The table below lists the band gap, density and lattice parameter a of 7 crystals of space group P3m1 that contain phosphorus, which I calculated with RPBE in VASP. Unlike the other values, the mean atomic mass follows from the chemical formula and not from the calculations.

```
crystal  band gap (eV)  mean atomic mass (u)  density (g/cm³)  a (Å)
GaInBiP          0.000                 106.1             5.72   4.37
GaBSbP           0.672                  58.3             4.81   3.81
GaInSbP          0.000                  84.3             4.78   4.32
GaInAsP          0.000                  72.6             4.66   4.16
AlInAsP          0.617                  61.9             4.03   4.14
AlBSbP           0.740                  47.6             3.92   3.81
B2PN             0.593                  16.7             3.07   2.91
```

Where the mean atomic mass is higher, the lattice parameter a is mostly larger as well. Consider GaInAsP 4.16 Å, GaInSbP 4.32 Å, GaInBiP 4.37 Å. Each step replaces an element by the next one down the same group, and each step raises the lattice parameter a.